Crystals of space group P6_3/mmc that contain silicon: density, elastic constant C11 and volume per atom

For each of 8 crystals of space group P6_3/mmc that contain silicon the table gives density, elastic constant C11 and volume per atom from PET-OMat-S calculations run in UPET.

| crystal | density (g/cm³) | C11 (GPa) | volume per atom (Å³) |
|---|---|---|---|
| Ti4SiN3 | 4.936 | 368.7 | 11.00 |
| MnAl2Si | 4.119 | 229.6 | 13.81 |
| Li9Si4 | 1.500 | 80.6 | 14.88 |
| NiPdSi | 8.433 | 308.4 | 12.68 |
| Pd2Si | 9.248 | 212.3 | 14.42 |
| Ac3Si | 8.596 | 43.6 | 34.25 |
| LaZnSi | 5.691 | 156.2 | 22.60 |
| CrCoSi | 6.763 | 342.8 | 11.38 |

On the whole, the volume per atom is smaller for crystals whose elastic constant C11 is higher. An exception: LaZnSi has a higher elastic constant C11 than Li9Si4 (156.2 GPa against 80.6 GPa), yet its volume per atom is larger (22.60 Å³ against 14.88 Å³). The elastic constant C11 is highest for Ti4SiN3 (368.7 GPa) and lowest for Ac3Si (43.6 GPa).